A computational survey of maximum shift of a host atom, maximum gap near the Fermi level and outward shift of the neighbours in sulfur vacancies

For 13 sulfur vacancies, the maximum shift of a host atom, maximum gap near the Fermi level and outward shift of the neighbours were determined by calculation. The method was PBEsol and the code was Quantum ESPRESSO.

| crystal | crystal structure | defect | max. shift of a host atom (Å) | max. gap near the Fermi level (eV) | mean outward shift of neighbours (Å) |
|---|---|---|---|---|---|
| CaSO4 | P6_222 | S vacancy, cell of 35 atoms | 2.7 | 2.714 | -0.28 |
| CrAuS2 | R-3m | S vacancy, cell of 31 atoms | 1.8 | 0.293 | -0.47 |
| LiHS | Pmc2_1 | S vacancy (site 2 of 2), cell of 23 atoms | 1.6 | 3.443 | -1.58 |
| Cd2HgS3 | P3m1 | S vacancy (site 6 of 6), cell of 35 atoms | 0.7 | 0.432 | -0.42 |
| CdS | wurtzite | S vacancy, cell of 35 atoms | 0.7 | 1.657 | -0.40 |
| Zn2SeS | P3m1 | S vacancy (site 2 of 3), cell of 35 atoms | 0.7 | 1.333 | -0.12 |
| MnS | R-3m | S vacancy, cell of 27 atoms | 0.6 | 0.404 | -0.24 |
| Cd2SeS | P-4m2 | S vacancy, cell of 31 atoms | 0.6 | 1.429 | -0.27 |
| ZnS | zinc blende | S vacancy, cell of 31 atoms | 0.3 | 2.254 | -0.34 |
| CdPb2SeS2 | P-3m1 | S vacancy, cell of 23 atoms | 0.2 | 0.339 | 0.00 |
| WS2 | – | S vacancy, sheet, cell of 35 atoms | 0.1 | 1.406 | -0.02 |
| Zr2SN2 | P6_3/mmc | S vacancy, cell of 29 atoms | 0.1 | 0.424 | -0.01 |
| La2SO2 | C2/m | S vacancy, +1.2% biaxial strain in the (10-10) plane, cell of 29 atoms | 0.0 | 2.485 | 0.01 |

Of the crystals considered, the S vacancy in LiHS has the largest maximum gap near the Fermi level, at 3.443 eV, whereas the S vacancy in CrAuS2 has the smallest, at 0.293 eV. Comparison of the outward shift of the neighbours with the maximum gap near the Fermi level reveals no consistent trend across these crystals.